Table of formation energy and density of states near the Fermi level for crystals that contain platinum

I calculated the formation energy and density of states near the Fermi level of 12 crystals that contain platinum with PBEsol, using VASP 6.6.1, and the table lists the results. Mean atomic masses are taken from the formula of each crystal. They are not calculated results.

| crystal | structure | formation energy (eV/atom) | DOS within 0.2 eV of the Fermi level (states/eV per atom) | mean atomic mass (u) |
|---|---|---|---|---|
| SrYPt4C4 | F222 | 0.237 | 0.449 | 100.5 |
| PtIr3 | Pmmn | 0.048 | 1.054 | 192.9 |
| CuAu2Pt3 | C2/m | −0.041 | 0.536 | 173.8 |
| NiCu6Pt | P4/mmm | −0.055 | 0.482 | 79.4 |
| PtAs2 | C2/m | −0.166 | 0.347 | 115.0 |
| PdPtS2 | P-3m1 | −0.173 | 0.418 | 91.4 |
| PtSi4 | Ccce | −0.257 | 0.115 | 61.5 |
| PtTeSe | Cm | −0.389 | 0.378 | 133.9 |
| Al3CuPtIr | Pmmm | −0.414 | 0.340 | 88.6 |
| NiPd2PtGe4 | Pm | −0.468 | 0.317 | 94.6 |
| Al4NiCu2Pt | P4/mmm | −0.523 | 0.230 | 61.1 |
| NiPdPt2Si2Ge2 | Pm | −0.562 | 0.293 | 94.6 |

I see a general tendency for the formation energy to be higher in crystals whose density of states near the Fermi level is higher. The tendency does not hold for NiPd2PtGe4 and PtSi4: with 0.317 states/eV per atom the density of states near the Fermi level of NiPd2PtGe4 is higher than the 0.115 states/eV per atom of PtSi4, while the formation energy of NiPd2PtGe4, −0.468 eV/atom, is lower than that of PtSi4, −0.257 eV/atom. No crystal here exceeds the density of states near the Fermi level of PtIr3, which is 1.054 states/eV per atom, and none falls below that of PtSi4, which is 0.115 states/eV per atom.